### Tabulated minimum direct gaps of crystals that contain carbon

Listed below are 9 crystals that contain carbon together with their minimum direct gaps, as calculated with HSE06@PBE using GPAW. All calculations start from structures relaxed beforehand with r2SCAN. Unlike the other columns, the mean atomic mass is obtained from the formula rather than from the calculations.

```json
[
  {"crystal": "Si3CO8 (P3m1)", "minimum direct gap (eV)": 7.1, "mean atomic mass (u)": 19},
  {"crystal": "MgCN2 (R-3m)", "minimum direct gap (eV)": 5.9, "mean atomic mass (u)": 16},
  {"crystal": "CaCN2 (R-3m)", "minimum direct gap (eV)": 5.6, "mean atomic mass (u)": 20},
  {"crystal": "SrCN2 (R-3m)", "minimum direct gap (eV)": 5.3, "mean atomic mass (u)": 32},
  {"crystal": "KCdHCO3 (P-6m2)", "minimum direct gap (eV)": 3.1, "mean atomic mass (u)": 30},
  {"crystal": "SiC (R-3m)", "minimum direct gap (eV)": 2.7, "mean atomic mass (u)": 20},
  {"crystal": "ZrSi3C4 (P3m1)", "minimum direct gap (eV)": 2.1, "mean atomic mass (u)": 28},
  {"crystal": "Si5Ge2SnC4 (R3)", "minimum direct gap (eV)": 1.4, "mean atomic mass (u)": 38},
  {"crystal": "Si8Ge7C (C2)", "minimum direct gap (eV)": 1.0, "mean atomic mass (u)": 47}
]
```

Of all entries, Si3CO8 shows the largest minimum direct gap and Si8Ge7C the smallest, with values of 7.1 eV and 1.0 eV. The table shows a tendency for the mean atomic mass to be lower in crystals whose minimum direct gap is larger. SrCN2 and SiC run against this tendency. SrCN2 has the larger minimum direct gap of the two (5.3 eV and 2.7 eV), while its mean atomic mass is higher (32 u and 20 u). Of the crystals in the table, 3 contain nitrogen. Their mean minimum direct gap is 5.6 eV, against 2.9 eV for the others.